Band gap, energy above the bulk and mean nearest-neighbour distance, computed for sheets that contain sulfur

For 8 sheets that contain sulfur, this entry gives band gap, energy above the bulk and mean nearest-neighbour distance as obtained from LDA calculations in the unnamed code.

```
crystal            form  band gap (eV)  energy above the bulk (J/m²)  mean nearest-neighbour distance (Å)
GaInSeS    single layer           1.95                          0.17                                 2.47
SnS2           3 layers           1.32                          0.17                                 2.56
HfS2           4 layers           0.81                          0.21                                 2.51
Sb4Te4SeS  single layer           0.70                          0.27                                 2.80
SnSeS          3 layers           0.64                          0.20                                 2.61
Pt3Se4S2       2 layers           0.26                          0.39                                 2.43
ZrSnSe2S2      3 layers           0.00                          0.24                                 2.59
TaSnS4         2 layers           0.00                          0.23                                 2.45
```

In most cases, a crystal whose energy above the bulk is higher has a smaller band gap. Against the trend, Sb4Te4SeS combines a higher energy above the bulk than TaSnS4 (0.27 J/m² versus 0.23 J/m²) with a larger band gap (0.70 eV versus 0.00 eV).